**Crystals that contain gallium: volume per atom, density and formation energy**

The table lists the volume per atom, density and formation energy of 14 crystals that contain gallium, all calculated with SevenNet-l3i5 in SevenNet.

| crystal | volume per atom (Å³) | density (g/cm³) | formation energy (eV/atom) |
|---|---|---|---|
| Al2Ga2InSb5 (Cm) | 31.175 | 4.885 | −0.1427 |
| GaInSb2 (R-3m) | 26.808 | 6.629 | 0.0136 |
| Al3Ga2Sb2As3 (R3m) | 26.128 | 4.377 | −0.3012 |
| Ga2Sb2P3Cl3 (Pmm2) | 24.031 | 4.023 | −0.2305 |
| Ga7As5P2 (R3m) | 22.822 | 4.806 | −0.3645 |
| AlGa3P4 (P3m1) | 20.868 | 3.581 | −0.4727 |
| YGaSi (P-62m) | 20.102 | 5.141 | −0.5008 |
| GaInCdO4 (R3m) | 13.322 | 6.427 | −1.4955 |
| Al2Ga4PN5 (P1) | 12.547 | 4.785 | −0.5864 |
| Ga2CO (P-6m2) | 11.856 | 5.863 | −0.4050 |
| GaInN2 (R-3m) | 11.425 | 7.723 | 0.1970 |
| ScAlGa2O6 (Cm) | 11.284 | 4.523 | −2.5417 |
| Sc2AlGaInN5 (C2/m) | 10.908 | 5.655 | −0.9119 |
| ZnAlGaO4 (R3m) | 10.653 | 5.034 | −2.0317 |

Crystals with a higher formation energy tend to have a larger volume per atom as well. Not every pair fits, however. Compared with Ga7As5P2, GaInN2 has the higher formation energy, 0.1970 eV/atom against −0.3645 eV/atom, and still its volume per atom of 11.425 Å³ is smaller than the 22.822 Å³ of Ga7As5P2. Averaged over the 4 crystals that contain oxygen, the formation energy comes to −1.6185 eV/atom. For the remaining crystals the mean is −0.3300 eV/atom. At 0.1970 eV/atom, the formation energy of GaInN2 is the highest in the table. At the other end stands ScAlGa2O6, whose formation energy of −2.5417 eV/atom is the lowest.

Whether each of these crystals can be made is not something these calculations can decide, and some of them have so far existed only on paper.